The following table gathers 8 point defects in crystals that contain sulfur. For each of them, the substitution energy and maximum atomic spin moment were obtained by calculation with rVV10 in the unnamed code.

| crystal | crystal structure | defect | substitution energy (eV) | max. spin moment of an atom (μB) |
|---|---|---|---|---|
| SnS2 | P6_3mc | Au-doped, cell of 54 atoms | 1.95 | 0.2 |
| Sb2S3 | Pnma | Ni-doped, cell of 40 atoms | 1.17 | 0.5 |
| VMoTe3S | P3m1 | I-doped, cell of 24 atoms | -0.47 | 0.7 |
| GeS2 | P4_2/nmc | V-doped, cell of 24 atoms | -1.17 | 0.8 |
| TiS2 | CdI2 type | V-doped, cell of 27 atoms | 1.63 | 0.8 |
| SiS2 | CdI2 type | V-doped, cell of 27 atoms | -0.44 | 0.9 |
| NbS2 | CdI2 type | V-doped, cell of 27 atoms | 0.44 | 1.3 |
| MoS2 | P6_3/mmc | Fe-doped, cell of 24 atoms | 2.73 | 1.8 |

If one sorts the table by maximum atomic spin moment, the substitution energy shows no clear pattern along the list. The highest substitution energy in the table belongs to Fe-doped MoS2 (2.73 eV), the lowest to V-doped GeS2 (-1.17 eV).